For 16 crystals that contain indium, the density and longitudinal speed of sound were calculated with LDA using GPAW 26.7.0, and the results are gathered in the following table. It should be kept in mind that the mean atomic mass is determined by the formula and is not an outcome of the calculations.

| crystal | structure | density (g/cm³) | longitudinal speed of sound (km/s) | mean atomic mass (u) |
|---|---|---|---|---|
| Ta3InC | Pm-3m | 14.288 | 4.198 | 134 |
| InPd | CsCl type | 11.057 | 4.212 | 111 |
| InTlSe2 | I4/mcm | 7.680 | 2.777 | 119 |
| InCuO2 | R-3m | 6.622 | 5.506 | 53 |
| InBSb2 | P-4m2 | 6.277 | 4.154 | 92 |
| ScAlInN3 | P3m1 | 6.094 | 8.208 | 38 |
| GaIn3Sb4 | P-43m | 5.895 | 3.729 | 113 |
| AlGaIn2Sb2As2 | Pmm2 | 5.432 | 4.208 | 90 |
| In2AsP | P-4m2 | 5.389 | 4.457 | 84 |
| In2AsP | P3m1 | 5.375 | 4.444 | 84 |
| AlIn2SbAs2 | P3m1 | 5.323 | 4.223 | 88 |
| In4SbP3 | I-42m | 5.266 | 4.470 | 84 |
| GaInAsP | R3m | 5.138 | 4.930 | 73 |
| AlInAs2 | R3m | 4.904 | 4.801 | 73 |
| Sc6InSnB2 | Fm-3m | 4.590 | 6.330 | 52 |
| InBP2 | P-4m2 | 4.557 | 6.350 | 47 |

In most cases, a crystal whose longitudinal speed of sound is higher than that of another has the lower mean atomic mass of the two, though some pairs depart from this pattern. Ta3InC runs against this tendency: its longitudinal speed of sound of 4.198 km/s is higher than that of GaIn3Sb4 (3.729 km/s), yet its mean atomic mass, 134 u, is higher than the 113 u found for GaIn3Sb4. Although the longitudinal speed of sound of Ta3InC (4.198 km/s) is almost identical to that of AlGaIn2Sb2As2 (4.208 km/s), the two differ markedly in mean atomic mass, with 134 u against 90 u. The highest longitudinal speed of sound in the table is found for ScAlInN3, namely 8.208 km/s, and the lowest for InTlSe2, namely 2.777 km/s.